Calculated effective electron mass and band gap for crystals that contain nitrogen

The table lists the effective electron mass and band gap of 7 crystals that contain nitrogen, calculated with PBEsol in Quantum ESPRESSO. The calculations use geometries relaxed earlier with PBE. The mean atomic mass is not a calculated result but follows directly from the formula.

```
crystal            electron mass (mₑ)  band gap (eV)  mean atomic mass (u)
Y2InN3 (P-3m1)                    0.4            1.3                    56
Zr3Si3N8 (P-6)                    0.5            2.0                    34
Al3GaIn2N6 (P3m1)                 0.2            1.0                    39
Si3Ge3N8 (P-6)                    0.4            3.0                    30
Mg4HfN4 (P-43m)                   0.3            2.2                    37
YSc2InN4 (I4/mmm)                 0.3            0.7                    44
HfSi4PbN8 (P1)                    0.4            0.9                    44
```

There is an inverse tendency: where the band gap is larger, the mean atomic mass is usually lower. One exception is Y2InN3 compared with YSc2InN4. Its band gap of 1.3 eV exceeds the 0.7 eV of YSc2InN4, while its mean atomic mass of 56 u is higher than the 44 u of YSc2InN4. At 3.0 eV, the band gap of Si3Ge3N8 is the largest in the set. The band gap of YSc2InN4, 0.7 eV, is the smallest. Of the crystals listed, 3 contain indium. Their mean band gap is 1.0 eV, while the others average 2.0 eV.